Calculated density of states near the Fermi level and lattice parameter a of crystals of space group P6_3/mmc that contain sulfur

Listed below are the calculated density of states near the Fermi level and lattice parameter a of 8 crystals of space group P6_3/mmc that contain sulfur. The calculations were done with rev-vdW-DF2 in VASP 6.6.1. Unlike the other columns, the mean atomic mass does not come from the calculations but simply from the formula.

```
crystal,DOS within 0.2 eV of the Fermi level (states/eV per atom),mean atomic mass (u),a (Å)
SnS2,0.2,60.94,3.61
ZrS2,0.2,51.78,3.56
GeS2,0.4,45.58,3.45
NbS2,0.9,52.34,3.34
TiS2,0.4,37.33,3.33
TaS2,0.8,81.69,3.32
RuS2,0.9,55.06,3.29
VS2,0.6,38.35,3.16
```

The largest lattice parameter a in the table belongs to SnS2, with 3.61 Å, and the smallest lattice parameter a to VS2, with 3.16 Å. In most cases, a larger lattice parameter a goes together with a lower density of states near the Fermi level. A comparison of NbS2 with VS2 runs against this tendency: NbS2 has a larger lattice parameter a (3.34 Å against 3.16 Å), and yet its density of states near the Fermi level, 0.9 states/eV per atom, is higher than the 0.6 states/eV per atom of VS2. The series VS2 3.16 Å, NbS2 3.34 Å, TaS2 3.32 Å differs in a single element, taken from successive rows of one group, yet the lattice parameter a shows no steady trend along it. Although the lattice parameter a of TiS2 (3.33 Å) is close to that of TaS2 (3.32 Å), the two differ clearly in density of states near the Fermi level, with 0.4 states/eV per atom and 0.8 states/eV per atom.